Calculations with PBE in CP2K gave the mean nearest-neighbour distance and surface energy shown here. The table contains 10 films with (110) faces that contain tantalum.

| crystal | crystal structure | film | mean nearest-neighbour distance (Å) | surface energy (J/m²) |
|---|---|---|---|---|
| LaTaO4(110) | C2/m | 7.7 Å | 1.98 | 0.382 |
| TaBiO4(110) | I4_1/amd | 5.3 Å | 1.92 | 0.528 |
| Ta2O5(110) | Cmmm | 11.0 Å | 1.90 | 0.601 |
| TaAlO4(110) | C2/m | 3.6 Å | 1.85 | 0.787 |
| TaNbC2(110) | P4/mmm | 11.1 Å | 2.18 | 1.590 |
| TaAs(110) | I4_1md | 6.1 Å | 2.59 | 1.849 |
| TiTaRu2(110) | P4/mmm | 6.6 Å | 2.65 | 2.353 |
| Ta(110) | bcc | 4.7 Å | 2.70 | 2.449 |
| TaNbMo2(110) | Heusler | 4.5 Å | 2.65 | 2.660 |
| TaW3(110) | Fm-3m | 9.0 Å | 2.70 | 3.209 |

The mean nearest-neighbour distance mostly rises with the surface energy. Crystals with a higher surface energy usually show a larger mean nearest-neighbour distance. Against the trend, the mean nearest-neighbour distance of TaAlO4(110) is smaller than that of LaTaO4(110), at 1.85 Å against 1.98 Å. This holds although the surface energy of TaAlO4(110) is higher, at 0.787 J/m² against 0.382 J/m².